Crystals that contain lead and their calculated band gaps

Below are calculated values of the band gaps for 7 crystals that contain lead, obtained with RPBE in GPAW 26.7.0. We took structures that had already been relaxed with PBEsol. Unlike the other columns, the mean atomic mass comes straight from the chemical formula and was not calculated.

```
crystal                    band gap (eV)  mean atomic mass (u)
Ba2SnPbSe6 (P4/mmm)                0.000                107.44
CdPb2SeS2 (P-3m1)                  0.675                111.65
TiPb3O6 (P4/mmm)                   0.376                 76.55
PbZrO3 (cubic perovskite)          2.491                 69.28
CsPbBr3 (I4/mcm)                   1.792                115.96
BaZr2PbO6 (P4/mmm)                 3.422                 62.30
TiRuPb2O6 (I4/m)                   0.000                 65.93
```

Sorting the crystals by band gap gives no clear ordering of the mean atomic mass.